Computed defect formation energy, maximum shift of a host atom and outward shift of the neighbours of selected point defects in crystals that contain germanium

Calculations were carried out with VASP at the PBEsol level for 18 point defects in crystals that contain germanium. The defect formation energy, maximum shift of a host atom and outward shift of the neighbours obtained are listed below.

<table>
<tr><th>crystal</th><th>crystal structure</th><th>defect</th><th>defect formation energy (eV)</th><th>max. shift of a host atom (Å)</th><th>mean outward shift of neighbours (Å)</th></tr>
<tr><td>MgGa2GeN4</td><td>Pmm2</td><td>Ge-on-Ga antisite, cell of 32 atoms</td><td>1.684</td><td>0.069</td><td>−0.1</td></tr>
<tr><td>Si7Ge8Sn</td><td>Pm</td><td>Si-on-Ge antisite (site 7 of 8), cell of 32 atoms</td><td>0.009</td><td>0.035</td><td>0.0</td></tr>
<tr><td>GeSiC2</td><td>P3m1</td><td>Ge-on-C antisite (next to 4 Si), cell of 32 atoms</td><td>4.300</td><td>0.303</td><td>0.2</td></tr>
<tr><td>Ge3PbO8</td><td>Immm</td><td>Ge vacancy (site 1 of 2), cell of 23 atoms</td><td>10.959</td><td>0.129</td><td>0.1</td></tr>
<tr><td>SiGe5N8</td><td>Pm</td><td>Si-on-Ge antisite (site 2 of 5), cell of 28 atoms</td><td>−2.315</td><td>0.088</td><td>−0.1</td></tr>
<tr><td>Si6GeC5</td><td>R3</td><td>C vacancy (site 3 of 3), cell of 23 atoms</td><td>3.098</td><td>0.188</td><td>−0.1</td></tr>
<tr><td>WSiGe</td><td>Cmcm</td><td>W vacancy, cell of 35 atoms</td><td>2.165</td><td>0.202</td><td>−0.1</td></tr>
<tr><td>YTaGe2O8</td><td>I-4m2</td><td>Ge vacancy (site 2 of 2), cell of 35 atoms</td><td>10.783</td><td>0.323</td><td>0.1</td></tr>
<tr><td>Si2GeN4</td><td>Imma</td><td>Si-on-Ge antisite, cell of 28 atoms</td><td>−2.731</td><td>0.071</td><td>−0.1</td></tr>
<tr><td>Pt2SiGe</td><td>Pmma</td><td>Pt vacancy (next to 2 Ge and 4 Si), cell of 31 atoms</td><td>2.049</td><td>0.166</td><td>0.0</td></tr>
<tr><td>Be2SiGeAs4</td><td>I-4</td><td>Si vacancy, cell of 39 atoms</td><td>3.528</td><td>0.230</td><td>−0.2</td></tr>
<tr><td>Si3GeSn2N8</td><td>Pm</td><td>Ge-on-Si antisite (site 3 of 3), cell of 28 atoms</td><td>2.232</td><td>0.108</td><td>0.1</td></tr>
<tr><td>Si5Ge2</td><td>R3m</td><td>Si vacancy (site 6 of 10), cell of 41 atoms</td><td>2.534</td><td>0.681</td><td>−0.4</td></tr>
<tr><td>Si2GeSnC4</td><td>Pm</td><td>Ge-on-Sn antisite, cell of 32 atoms</td><td>−1.440</td><td>0.134</td><td>−0.1</td></tr>
<tr><td>Si5Ge</td><td>I-4m2</td><td>Si vacancy (site 3 of 3), cell of 29 atoms</td><td>3.240</td><td>0.429</td><td>−0.3</td></tr>
<tr><td>Si2GeSn</td><td>P-4m2</td><td>Ge-on-Si antisite, cell of 32 atoms</td><td>−0.120</td><td>0.039</td><td>0.0</td></tr>
<tr><td>Pt4SiGe</td><td>C2/m</td><td>Ge vacancy, cell of 23 atoms</td><td>2.375</td><td>0.108</td><td>−0.1</td></tr>
<tr><td>Ti2Ag2SiGe</td><td>Pmn2_1</td><td>Si-on-Ag antisite (next to 2 Ag, 3 Ge, 1 Si and 6 Ti), cell of 24 atoms</td><td>0.037</td><td>0.154</td><td>0.0</td></tr>
</table>

Among the crystals listed, the defect formation energy is highest for the Ge vacancy in Ge3PbO8, at 10.959 eV, and lowest for the Si-on-Ge antisite in Si2GeN4, at −2.731 eV. A tendency is observed for the defect formation energy to be higher where the maximum shift of a host atom is larger. A departure from this tendency is seen for the Si vacancy in Si5Ge2 and the Ge vacancy in Ge3PbO8. Although the maximum shift of a host atom of the Si vacancy in Si5Ge2 (0.681 Å) is larger than that of the Ge vacancy in Ge3PbO8 (0.129 Å), its defect formation energy is lower, at 2.534 eV against 10.959 eV. For the Ge-on-Sn antisite in Si2GeSnC4 relative to the Ge-on-Ga antisite in MgGa2GeN4, too, the tendency is not observed. With 0.134 Å against 0.069 Å, the maximum shift of a host atom of the Ge-on-Sn antisite in Si2GeSnC4 is larger, whereas its defect formation energy of −1.440 eV is lower than the value of 1.684 eV found for the Ge-on-Ga antisite in MgGa2GeN4. Only neutral defects are treated here, and the pure elements serve as the reservoir for exchanged atoms in the energies.